I calculated the mean nearest-neighbour distance and minimum direct gap of 12 crystals that contain fluorine with r2SCAN+D3(BJ) in VASP and list the results in the table below. I list the mean atomic mass for reference. It follows from the chemical formula rather than from the calculations.

```json
[
  {"crystal": "BiTeF (P6_3mc)", "mean nearest-neighbour distance (Å)": 2.69, "minimum direct gap (eV)": 1.665, "mean atomic mass (u)": 118.5},
  {"crystal": "HgF (I4/mmm)", "mean nearest-neighbour distance (Å)": 2.18, "minimum direct gap (eV)": 2.722, "mean atomic mass (u)": 109.8},
  {"crystal": "SrBiS2F (P4/nmm)", "mean nearest-neighbour distance (Å)": 2.56, "minimum direct gap (eV)": 1.017, "mean atomic mass (u)": 75.9},
  {"crystal": "NaTlF2 (R-3m)", "mean nearest-neighbour distance (Å)": 2.44, "minimum direct gap (eV)": 3.102, "mean atomic mass (u)": 66.3},
  {"crystal": "CsNaF2 (R-3m)", "mean nearest-neighbour distance (Å)": 2.55, "minimum direct gap (eV)": 6.330, "mean atomic mass (u)": 48.5},
  {"crystal": "CsCaF3 (cubic perovskite)", "mean nearest-neighbour distance (Å)": 2.44, "minimum direct gap (eV)": 8.078, "mean atomic mass (u)": 46.0},
  {"crystal": "CuF2 (Pbca)", "mean nearest-neighbour distance (Å)": 1.91, "minimum direct gap (eV)": 1.661, "mean atomic mass (u)": 33.8},
  {"crystal": "TiCl2F2 (Cmmm)", "mean nearest-neighbour distance (Å)": 2.06, "minimum direct gap (eV)": 1.610, "mean atomic mass (u)": 31.4},
  {"crystal": "NbF5 (I4/m)", "mean nearest-neighbour distance (Å)": 1.89, "minimum direct gap (eV)": 4.964, "mean atomic mass (u)": 31.3},
  {"crystal": "KNaF2 (R-3m)", "mean nearest-neighbour distance (Å)": 2.41, "minimum direct gap (eV)": 7.115, "mean atomic mass (u)": 25.0},
  {"crystal": "MgF2 (rutile)", "mean nearest-neighbour distance (Å)": 1.96, "minimum direct gap (eV)": 8.176, "mean atomic mass (u)": 20.8},
  {"crystal": "LiF (I4/mmm)", "mean nearest-neighbour distance (Å)": 1.91, "minimum direct gap (eV)": 8.395, "mean atomic mass (u)": 13.0}
]
```

Of all entries, BiTeF has the largest mean nearest-neighbour distance (2.69 Å) and NbF5 the smallest (1.89 Å). A larger mean nearest-neighbour distance mostly goes along with a higher mean atomic mass in this set. An exception: CsNaF2 has a larger mean nearest-neighbour distance than HgF (2.55 Å against 2.18 Å), yet its mean atomic mass of 48.5 u is lower than the 109.8 u of HgF.